Calculated formation energy, Drude plasma energy, product of resistivity and mean free path and transverse speed of sound: crystals of three elements

The table lists formation energy, Drude plasma energy, product of resistivity and mean free path and transverse speed of sound for 11 crystals of three elements, calculated with PBEsol in VASP 6.6.1.

```
crystal            formation energy (eV/atom)  Drude plasma energy (eV)  resistivity × mean free path (×10⁻¹⁶ Ω m²)  transverse speed of sound (km/s)
HfTi2C3 (I4/mmm)                      -0.9013                     2.919                                       32.10                              4.80
ZrTi3N2 (Amm2)                        -1.4284                     3.651                                       13.78                              4.57
NbWSi4 (P4/mmm)                       -0.5139                     3.745                                       21.93                              4.68
VWSi4 (Cmmm)                          -0.4956                     3.768                                       16.94                              4.78
Ti3Cu2W (P4/mmm)                      -0.0502                     4.143                                        8.66                              2.42
BaPd2Bi2 (P4/mmm)                     -0.5003                     4.289                                       19.16                              1.57
LaRu2Si2 (I4/mmm)                     -0.8955                     4.325                                       15.28                              3.20
InAgPt2 (P4/mmm)                      -0.3154                     4.379                                       18.97                              2.02
AlCuPt2 (P3m1)                        -0.3263                     5.609                                       11.83                              2.33
AuRhSn2 (P-3m1)                       -0.3699                     6.780                                       10.15                              1.86
AgAuSn2 (P-3m1)                       -0.1301                     7.227                                       10.89                              1.47
```

Drude plasma energy and transverse speed of sound tend to move in opposite directions: where Drude plasma energy is higher, transverse speed of sound is mostly lower. One exception: AlCuPt2, with Drude plasma energy 5.609 eV, has a transverse speed of sound of 2.33 km/s, while BaPd2Bi2, with Drude plasma energy 4.289 eV, has 1.57 km/s. So AlCuPt2 has the higher Drude plasma energy but its transverse speed of sound is higher. Crystals that contain silicon (3 of them) average 4.22 km/s in transverse speed of sound. The remaining crystals average 2.63 km/s.